The elastic constant C12, Young's modulus and elastic constant C44 of 6 elemental crystals were determined by vdW-DF calculations in SIESTA and are presented below.

<table>
<tr><th>crystal</th><th>structure</th><th>C12 (GPa)</th><th>Young's modulus (GPa)</th><th>C44 (GPa)</th></tr>
<tr><td>Na</td><td>bcc</td><td>7.75</td><td>10.7</td><td>7</td></tr>
<tr><td>Ti</td><td>fcc</td><td>95.01</td><td>92.3</td><td>57</td></tr>
<tr><td>Cu</td><td>fcc</td><td>119.97</td><td>89.6</td><td>69</td></tr>
<tr><td>Pd</td><td>fcc</td><td>120.56</td><td>79.3</td><td>46</td></tr>
<tr><td>Co</td><td>fcc</td><td>150.91</td><td>209.0</td><td>120</td></tr>
<tr><td>Pt</td><td>fcc</td><td>192.02</td><td>101.9</td><td>52</td></tr>
</table>

Of all entries, Pt shows the highest elastic constant C12, 192.02 GPa, whereas the elastic constant C12 of Na, 7.75 GPa, is the lowest. Crystals with a higher Young's modulus tend to have a higher elastic constant C12. This tendency is not without exceptions. Although Ti has the higher Young's modulus (92.3 GPa against 79.3 GPa for Pd), its elastic constant C12 of 95.01 GPa is lower than that of Pd, 120.56 GPa.